For 16 crystals of space group Pnma we compute the density and volume per atom with r2SCAN, using the unnamed plane-wave code, and collect the results in the table below. The mean atomic mass does not come from the calculations. It follows directly from the formula.

| crystal | mean atomic mass (u) | density (g/cm³) | volume per atom (Å³) |
|---|---|---|---|
| PtGe | 133.9 | 13.5 | 16.4 |
| HfO2 | 70.2 | 11.8 | 9.9 |
| NiGe | 65.7 | 8.2 | 13.3 |
| Co2Si | 48.7 | 7.7 | 10.4 |
| Ni2Si | 48.5 | 7.6 | 10.7 |
| ZrGe | 81.9 | 7.2 | 18.8 |
| NiSi | 43.4 | 6.1 | 11.9 |
| SnSe | 98.8 | 5.8 | 28.3 |
| Sb2Se3 | 96.1 | 5.5 | 29.0 |
| SnS | 75.4 | 5.1 | 24.3 |
| GeSe | 75.8 | 5.1 | 24.8 |
| Sb2S3 | 67.9 | 4.4 | 25.8 |
| TiSi | 38.0 | 4.3 | 14.8 |
| Al3Ni | 34.9 | 4.0 | 14.3 |
| Rb | 85.5 | 1.5 | 97.3 |
| Na | 23.0 | 1.0 | 39.8 |

Among these crystals, Rb has the largest volume per atom, 97.3 Å³, and HfO2 the smallest, 9.9 Å³. As a rule, though not without exception, the crystals with the higher density show the smaller volume per atom.

One exception concerns SnSe and Al3Ni: SnSe has the higher density, 5.8 g/cm³ compared with 4.0 g/cm³, but its volume per atom, 28.3 Å³, is larger than the 14.3 Å³ of Al3Ni. The higher density of SnSe compared with Al3Ni comes from the mass of its atoms. With a mean atomic mass of 98.8 u against 34.9 u, SnSe exceeds Al3Ni in density despite its larger volume per atom. Another exception involves PtGe and Ni2Si. Although PtGe has the higher density of the two, 13.5 g/cm³ compared with 7.6 g/cm³, its volume per atom (16.4 Å³) is larger than that of Ni2Si (10.7 Å³). What makes PtGe denser than Ni2Si, in spite of its larger volume per atom, is the mean atomic mass. It amounts to 133.9 u for PtGe and to 48.5 u for Ni2Si.